**Table of density of states near the Fermi level and mean nearest-neighbour distance for crystals that contain germanium**

For 10 crystals that contain germanium, the table gives the density of states near the Fermi level and mean nearest-neighbour distance as calculated with PBE in CP2K 2026.2.

<table>
<tr><th>crystal</th><th>DOS within 0.2 eV of the Fermi level (states/eV per atom)</th><th>mean nearest-neighbour distance (Å)</th></tr>
<tr><td>CoPd3Si2Ge2 (Pm)</td><td>0.304</td><td>2.4146</td></tr>
<tr><td>NbGaGeC (R3m)</td><td>0.439</td><td>2.1701</td></tr>
<tr><td>HfNbGe4 (F222)</td><td>0.322</td><td>2.7022</td></tr>
<tr><td>ZnSi2GeN4 (I-4)</td><td>0.051</td><td>1.8751</td></tr>
<tr><td>LaPtGe (I4_1md)</td><td>0.643</td><td>2.7647</td></tr>
<tr><td>CdGeBiN (P3m1)</td><td>0.174</td><td>2.2166</td></tr>
<tr><td>NbSiGeC (P3m1)</td><td>0.363</td><td>2.0954</td></tr>
<tr><td>Ta4Ge3 (R3m)</td><td>0.809</td><td>2.8199</td></tr>
<tr><td>YTiGe (P4/nmm)</td><td>1.044</td><td>2.8387</td></tr>
<tr><td>CoNiSiGe (P2_1)</td><td>0.473</td><td>2.3501</td></tr>
</table>

A larger mean nearest-neighbour distance mostly goes with a higher density of states near the Fermi level. One exception is CoPd3Si2Ge2, whose mean nearest-neighbour distance (2.4146 Å) is larger than that of NbGaGeC (2.1701 Å) while its density of states near the Fermi level (0.304 states/eV per atom) is lower than that of NbGaGeC (0.439 states/eV per atom). HfNbGe4 and CoNiSiGe also run counter to the trend, with mean nearest-neighbour distance values of 2.7022 Å and 2.3501 Å but density of states near the Fermi level values of 0.322 states/eV per atom and 0.473 states/eV per atom, respectively, i.e., a larger mean nearest-neighbour distance but a lower density of states near the Fermi level for HfNbGe4. Of all entries, YTiGe has the highest density of states near the Fermi level and ZnSi2GeN4 the lowest density of states near the Fermi level, with 1.044 states/eV per atom and 0.051 states/eV per atom.